Below are 13 films with (010) faces. The surface energy and electron affinity in the table come from PBE calculations run in Quantum ESPRESSO.

| crystal | crystal structure | film | surface energy (J/m²) | electron affinity (eV) |
|---|---|---|---|---|
| LaYO3(010) | P2_1/m | 7.6 Å | 0.996 | 1.4 |
| BaCl2(010) | Pnma | 9.4 Å | 0.221 | 1.8 |
| CsRbAu2Se2(010) | Amm2 | 7.2 Å | 0.132 | 2.6 |
| Y2Cl3(010) | C2/m | 7.7 Å | 0.576 | 2.7 |
| Li2ZrO3(010) | C2/c | 4.5 Å | 2.549 | 2.9 |
| K2TaAgS4(010) | Fddd | 10.1 Å | 0.200 | 3.4 |
| Al2In3As4P(010) | Cm | 8.4 Å | 0.542 | 3.9 |
| Zn2CdSe2S(010) | Cm | 8.1 Å | 0.286 | 4.1 |
| GaIn2AsP2(010) | Imm2 | 8.3 Å | 0.561 | 4.1 |
| AlGa2As3(010) | Imm2 | 12.2 Å | 0.546 | 4.1 |
| ZrTiO4(010) | Pc | 15.0 Å | 1.211 | 4.3 |
| Ga2SbAs(010) | Pmc2_1 | 21.9 Å | 0.390 | 4.4 |
| Sn3PbO8(010) | Cmmm | 6.9 Å | 0.708 | 7.0 |

Of all entries, Li2ZrO3(010) has the highest surface energy (2.549 J/m²), while the surface energy of CsRbAu2Se2(010) is lowest (0.132 J/m²). I could not find a consistent link between the electron affinity and the surface energy in these data. Split the table into the 4 crystals that contain oxygen and the others: the mean surface energy is 1.366 J/m² for the first group and 0.384 J/m² for the second.